Calculations with LDA in SIESTA 5.4.2 were carried out for 11 crystals that contain tantalum. The table lists the resulting formation energy and volume per atom. No calculation was needed for the mean atomic mass, which followed from the formula.

| crystal | formation energy (eV/atom) | volume per atom (Å³) | mean atomic mass (u) |
|---|---|---|---|
| TaAl (R-3m) | -0.05 | 16.453 | 104 |
| Ta5NbW6 (Cm) | -0.08 | 16.194 | 175 |
| Ta2CuW (P4/mmm) | 0.04 | 15.182 | 152 |
| TaNbIr6 (Fm-3m) | -0.68 | 14.388 | 178 |
| TiTaSn2O6 (Pmm2) | -2.59 | 12.386 | 56 |
| Ta2O5 (Pmm2) | -3.25 | 12.030 | 63 |
| Li2TaNbO6 (P4/mmm) | -2.89 | 11.884 | 38 |
| TaNb3O8 (P2/m) | -3.02 | 11.449 | 49 |
| ScTaO4 (P2/c) | -3.66 | 11.239 | 48 |
| TaNbO3 (Cm) | -2.82 | 11.027 | 64 |
| TaWO3 (Cm) | -2.42 | 10.732 | 83 |

The largest volume per atom in the table belonged to TaAl, at 16.453 Å³, and the smallest to TaWO3, at 10.732 Å³. A higher formation energy mostly went together with a larger volume per atom. Against the tendency, TaWO3 shows a higher formation energy than Ta2O5 (-2.42 eV/atom vs. -3.25 eV/atom), while its volume per atom is smaller (10.732 Å³ vs. 12.030 Å³). Averaged over the 7 crystals that contain oxygen, the volume per atom was 11.535 Å³. For the rest it was 15.554 Å³. With LDA, calculated volumes were usually somewhat below measured ones, and densities correspondingly somewhat above.